# Table of net spin moment per atom and density of states near the Fermi level for crystals of three elements

Listed below are 8 crystals of three elements with their net spin moment per atom and density of states near the Fermi level, as obtained from RPBE calculations in GPAW 26.7.0.

\begin{tabular}{lrr}
\hline
crystal & net moment per atom (μB) & DOS within 0.2 eV of the Fermi level (states/eV per atom) \\
\hline
BaCr2As2 (I4/mmm) & 0.00 & 0.796 \\
HfRuN2 (P4/mmm) & 0.13 & 0.693 \\
TiInAs2 (P3m1) & 0.24 & 0.703 \\
HfCoSi (half-Heusler) & 0.28 & 1.317 \\
Co2AgSn (F-43m) & 0.75 & 1.319 \\
HfCrN2 (P4/mmm) & 0.75 & 0.365 \\
LaMn2Si2 (I4/mmm) & 0.76 & 0.643 \\
MnNiGe (P6\_3/mmc) & 1.04 & 0.720 \\
\hline
\end{tabular}

No clear relation between the net spin moment per atom and the density of states near the Fermi level is seen in this table. The net spin moment per atom ranges from 0.00 μB for BaCr2As2 to 1.04 μB for MnNiGe.